**Calculated Poisson's ratio, elastic constant C12 and volume per atom for a set of crystals of space group P-6 that contain nitrogen**

For 15 crystals of space group P-6 that contain nitrogen, the Poisson's ratio, elastic constant C12 and volume per atom given below were computed with UPET 0.3.1 at the PET-OMat-S level.

| crystal | Poisson's ratio | C12 (GPa) | volume per atom (Å³) |
|---|---|---|---|
| TaMoN2 | 0.331 | 282.00 | 11.2 |
| TaNb2V3N6 | 0.277 | 228.00 | 10.7 |
| TaVN2 | 0.279 | 224.89 | 10.6 |
| ZrHf2W3N6 | 0.277 | 217.42 | 11.8 |
| Zr2HfW3N6 | 0.277 | 215.92 | 11.9 |
| Ta3Nb2VN6 | 0.272 | 214.97 | 11.3 |
| Ta2NbN3 | 0.255 | 212.97 | 11.6 |
| ZrWN2 | 0.277 | 212.03 | 11.9 |
| Ta2VN3 | 0.275 | 211.54 | 10.8 |
| ZrMoN2 | 0.288 | 203.07 | 11.8 |
| HfVN2 | 0.283 | 200.86 | 11.0 |
| HfNbN2 | 0.261 | 176.68 | 12.2 |
| Ti3Si3N8 | 0.354 | 156.89 | 12.3 |
| Si3Pb3N8 | 0.278 | 85.99 | 14.1 |
| Ge3Sn3N8 | 0.270 | 68.46 | 14.7 |

The data indicate an inverse tendency: where the elastic constant C12 is higher, the volume per atom is mostly smaller. One departure from the trend concerns Zr2HfW3N6 and HfVN2: the elastic constant C12 of Zr2HfW3N6 is higher (215.92 GPa versus 200.86 GPa), yet its volume per atom (11.9 Å³) is larger than that of HfVN2 (11.0 Å³).